Density, mean nearest-neighbour distance and band gap of crystals of space group Pmn2_1 that contain oxygen from calculation

The following table gives density, mean nearest-neighbour distance and band gap for 9 crystals of space group Pmn2_1 that contain oxygen. The values were obtained with PBE, as implemented in VASP 6.6.1. Because PBE usually yields volumes slightly above the measured ones, the resulting densities are slightly underestimated.

| crystal | density (g/cm³) | mean nearest-neighbour distance (Å) | band gap (eV) |
|---|---|---|---|
| ZnBi2O6 | 7.61 | 2.1068 | 0.000 |
| TaNbO4 | 7.77 | 2.0040 | 0.000 |
| Li3BiO4 | 4.93 | 1.9867 | 1.358 |
| Li3SbO4 | 3.63 | 1.9376 | 2.730 |
| VWO4 | 7.64 | 1.9373 | 0.000 |
| Li3AsO4 | 3.06 | 1.8175 | 4.173 |
| ZnBeO2 | 4.71 | 1.7319 | 2.285 |
| Li3PO4 | 2.42 | 1.7041 | 5.922 |
| GaHO2 | 5.18 | 1.3940 | 2.978 |

- The band gap and the density tend to run in opposite directions: a larger band gap usually comes with a lower density.
- GaHO2 and ZnBeO2 run against this tendency. The band gap is 2.978 eV for GaHO2 and 2.285 eV for ZnBeO2, but the density of GaHO2, 5.18 g/cm³, is higher than that of ZnBeO2, 4.71 g/cm³.
- The band gap decreases steadily down the group in the series Li3PO4 5.922 eV, Li3AsO4 4.173 eV, Li3SbO4 2.730 eV, Li3BiO4 1.358 eV.
- The 4 crystals that contain lithium have a mean band gap of 3.546 eV. For the others, the mean is 1.053 eV.